# Calculated density of states near the Fermi level and Fermi velocity of crystals of two elements

We compute the density of states near the Fermi level and Fermi velocity of 9 crystals of two elements with PBE+D3(BJ), using Quantum ESPRESSO, and collect the results in the table below. Before computing these values, we optimize the structures with PBE. We obtain the mean atomic mass from the chemical formula, not from the calculations.

\begin{tabular}{lrrrr}
\hline
crystal & structure & DOS within 0.2 eV of the Fermi level (states/eV per atom) & mean atomic mass (u) & mean Fermi velocity (×10⁵ m/s) \\
\hline
Si3C & R3m & 0.2 & 24.1 & 6.41 \\
GePb & zinc blende & 0.2 & 139.9 & 7.91 \\
LiAg & R-3m & 0.3 & 57.4 & 10.12 \\
CuS & P4\_2/mmc & 0.4 & 47.8 & 6.10 \\
MgAl & R-3m & 0.4 & 25.6 & 11.79 \\
CdTe & rock salt & 0.4 & 120.0 & 5.54 \\
CuO & P4\_2/mmc & 0.6 & 39.8 & 2.90 \\
NaS & CsCl type & 0.9 & 27.5 & 4.79 \\
NaS & zinc blende & 3.0 & 27.5 & 1.17 \\
\hline
\end{tabular}

Of all entries, MgAl shows the highest Fermi velocity, at 11.79 ×10⁵ m/s, while NaS (zinc blende) shows the lowest Fermi velocity, at 1.17 ×10⁵ m/s. A higher Fermi velocity mostly goes with a lower density of states near the Fermi level in this set. MgAl and Si3C illustrate a departure: the Fermi velocity is 11.79 ×10⁵ m/s for MgAl and 6.41 ×10⁵ m/s for Si3C, but the density of states near the Fermi level of MgAl (0.4 states/eV per atom) is higher than that of Si3C (0.2 states/eV per atom). The 3 crystals that contain sulfur have a mean Fermi velocity of 4.02 ×10⁵ m/s, and the remaining ones a mean Fermi velocity of 7.44 ×10⁵ m/s.